## Volume per atom, density and bulk modulus, crystals of three elements

The table below holds volume per atom, density and bulk modulus for 6 crystals of three elements. All values were calculated with PW91 using GPAW 26.7.0.

```
crystal          structure  volume per atom (Å³)  density (g/cm³)  bulk modulus (GPa)
In4SbAs3             P-43m                 31.01            5.393                  47
LaH2F               P6/mmm                 17.63            3.766                  56
CaSnO3    cubic perovskite                 13.28            5.170                 152
Na2HF               P4/mmm                 13.28            2.063                  34
Na4HF3               Pm-3m                 13.00            2.394                  41
ScGaN2              P4/mmm                 10.75            5.508                 198
```

Where the bulk modulus is higher, the density is mostly higher too. LaH2F and In4SbAs3 go against the trend. Bulk modulus: 56 GPa and 47 GPa. Density: 3.766 g/cm³ and 5.393 g/cm³, so the density of LaH2F is lower. ScGaN2 has the highest bulk modulus in the table, 198 GPa. Na2HF has the lowest, 34 GPa.